Calculated minimum optical phonon frequency and volume per atom of crystals of two elements

Listed here are 15 crystals of two elements with their minimum optical phonon frequency and volume per atom. The values were calculated with PET-OMAD-S, using UPET. Mean atomic masses are derived from the formulae, not from the calculations.

| crystal | structure | min. optical phonon at Γ (cm⁻¹) | volume per atom (Å³) | mean atomic mass (u) |
|---|---|---|---|---|
| Si7Sn | Amm2 | 47.8 | 21.6 | 39 |
| BAs | wurtzite | 115.5 | 13.7 | 43 |
| ZnS | P6_222 | 59.6 | 17.3 | 49 |
| NiCu3 | P-6m2 | 80.0 | 11.0 | 62 |
| VSe | WC type | 299.0 | 14.8 | 65 |
| CsS2 | I4/mmm | 97.3 | 33.4 | 66 |
| LuAl2 | cubic Laves | 102.3 | 18.8 | 76 |
| TeSe3 | P4/mmm | 64.5 | 24.0 | 91 |
| TaN | WC type | 496.2 | 10.6 | 97 |
| AgSn | P-3m1 | 16.9 | 21.4 | 113 |
| InI | Cmcm | 30.4 | 34.5 | 121 |
| CuIr | R-3m | 131.8 | 12.9 | 128 |
| ZrPt | Cmcm | 89.7 | 18.7 | 143 |
| W4Mo3 | I4/mmm | 77.1 | 15.5 | 146 |
| SrPb | Cmcm | 35.5 | 35.4 | 147 |

A higher minimum optical phonon frequency generally goes with a smaller volume per atom in this table, with some exceptions. Compared with ZnS, CsS2 has the higher minimum optical phonon frequency (97.3 cm⁻¹ against 59.6 cm⁻¹) and yet the larger volume per atom (33.4 Å³ against 17.3 Å³). No crystal in the table exceeds the minimum optical phonon frequency of TaN, which is 496.2 cm⁻¹, and none falls below that of AgSn, which is 16.9 cm⁻¹.